Calculated effective electron mass and effective hole mass of crystals that contain aluminium

The table below lists the effective electron mass and effective hole mass of 11 crystals that contain aluminium. I calculate all values with optB88-vdW in SIESTA. I relaxed the crystal structures beforehand with r2SCAN, a different method from the one behind these values.

```
crystal,electron mass (mₑ),hole mass (mₑ)
GaAlSb2 (R3m),0.03,0.071
GaAlAs2 (R3m),0.07,0.156
AlGaSbP (I-4m2),0.08,0.143
AlGaIn2S5O (Cm),0.17,1.203
ZnAlGaS4 (I-4),0.26,0.540
YScAlN3 (C2/m),0.30,0.411
GaAlP2 (R3m),0.35,0.267
Al2Si2O7 (Fd-3m),0.38,1.408
Ba4Y2ScAlSe10 (Cm),0.49,0.493
Sc2Al2InN5 (C2/m),0.57,0.603
SrTiAl2O6 (R32),1.46,1.323
```

Crystals with a larger effective electron mass mostly have a larger effective hole mass as well, though not without exception. Against this tendency, GaAlP2 has a larger effective electron mass than AlGaIn2S5O (0.35 mₑ against 0.17 mₑ) and yet a smaller effective hole mass (0.267 mₑ against 1.203 mₑ).

I find the same kind of exception when I compare Sc2Al2InN5 with Al2Si2O7. With 0.57 mₑ against 0.38 mₑ, Sc2Al2InN5 has the larger effective electron mass, and still its effective hole mass is smaller: 0.603 mₑ, where Al2Si2O7 gives 1.408 mₑ. Of all the crystals here, SrTiAl2O6 comes out with the largest effective electron mass (1.46 mₑ), while GaAlSb2 has the smallest (0.03 mₑ). Take GaAlP2 0.35 mₑ, GaAlAs2 0.07 mₑ, GaAlSb2 0.03 mₑ: one element moves down its group, and each step lowers the effective electron mass. These calculations do not show whether all of these crystals can be made, and some of them exist only on paper.